### Table of defect formation energy, density of states near the Fermi level and maximum shift of a host atom: point defects in crystals that contain sulfur

Each of the 8 point defects in crystals that contain sulfur below was calculated with r2SCAN in VASP 6.6.1, and the table gives the resulting defect formation energy, density of states near the Fermi level and maximum shift of a host atom.

| crystal | crystal structure | defect | defect formation energy (eV) | DOS within 0.4 eV of the Fermi level (states/eV per atom) | max. shift of a host atom (Å) |
|---|---|---|---|---|---|
| Sb2AsS2 | C2/m | As interstitial, cell of 31 atoms | 2.44 | 0.122 | 0.777 |
| CuAsS | Pnma | S-on-Cu antisite, cell of 24 atoms | 2.43 | 0.262 | 0.489 |
| Zr2CS | P6_3/mmc | Zr-on-C antisite, cell of 32 atoms | 9.94 | 0.300 | 0.387 |
| NaCu4S4 | P-3m1 | S-on-Cu antisite (3-fold site), cell of 36 atoms | 2.31 | 0.227 | 0.193 |
| CoS2 | Pa-3 | Co-on-S antisite, cell of 24 atoms | 1.77 | 0.332 | 0.116 |
| Ti2CS | P6_3/mmc | Ti vacancy, cell of 31 atoms | 4.58 | 0.324 | 0.096 |
| TaMoS4 | – | Ta-on-Mo antisite, sheet, cell of 36 atoms | -0.74 | 0.428 | 0.090 |
| NbS | NiAs type | S vacancy, cell of 35 atoms | 0.83 | 0.601 | 0.064 |

Sorting by maximum shift of a host atom roughly sorts by density of states near the Fermi level as well, but in the opposite direction. The S-on-Cu antisite in CuAsS and the S-on-Cu antisite in NaCu4S4 go the other way. Although the maximum shift of a host atom of the S-on-Cu antisite in CuAsS is larger (0.489 Å versus 0.193 Å), its density of states near the Fermi level of 0.262 states/eV per atom is higher than the 0.227 states/eV per atom found for the S-on-Cu antisite in NaCu4S4. Of the crystals in the table, the S vacancy in NbS has the highest density of states near the Fermi level, 0.601 states/eV per atom, and the As interstitial in Sb2AsS2 the lowest, 0.122 states/eV per atom. The defects are neutral, and their energies are for atoms exchanged with the pure elements.